The calculations covered 9 crystals of four elements. They were done in VASP 6.6.1 with PBEsol. The table records the density and formation energy for each.

```
crystal	structure	density (g/cm³)	formation energy (eV/atom)
GaIn4As2P3	R3m	5.04	-0.1987
Sn4TeSe2S	Pmm2	6.09	-0.3821
In5Ag3Au2Sn2	Cm	9.75	-0.0080
In4B4As3P5	Pmm2	4.97	0.1169
Al4In2P5N	Cm	3.50	-0.3968
GaB3Sb2P2	Cmm2	5.09	0.1874
ZrVRuN3	P-6	7.56	-0.5935
TiSn3Se4S4	Cm	4.89	-0.5536
BaAl9FeNi	P-6m2	3.87	-0.3891
```

We looked for a link between formation energy and density. The table showed none that was clear.